For 8 crystals of space group P4/mmm that contain nitrogen we calculated the elastic constant C33, bulk modulus and volume per atom with r2SCAN in the unnamed code, and the results are gathered in the table below.

| crystal | C33 (GPa) | bulk modulus (GPa) | volume per atom (Å³) |
|---|---|---|---|
| Ti3NbN4 | 656 | 303.24 | 9.8 |
| TiNbCN | 657 | 301.23 | 10.4 |
| InAlN2 | 348 | 221.06 | 10.7 |
| Y2Sc5AlN8 | 411 | 199.72 | 11.9 |
| Y2Sc5GaN8 | 388 | 196.91 | 12.1 |
| Y2Sc5InN8 | 368 | 194.70 | 12.4 |
| Li5MoAs2N | 288 | 76.32 | 13.5 |
| Gd4BiSbN4 | 42 | 44.13 | 21.7 |

Crystals with a larger volume per atom mostly have a lower elastic constant C33, although the trend is not strict. The tendency does not hold for Y2Sc5GaN8 and InAlN2. Although the volume per atom of Y2Sc5GaN8 is larger (12.1 Å³ against 10.7 Å³), its elastic constant C33 is higher than that of InAlN2 (388 GPa against 348 GPa). TiNbCN shows the highest elastic constant C33 in this set, 657 GPa, and Gd4BiSbN4 the lowest, 42 GPa.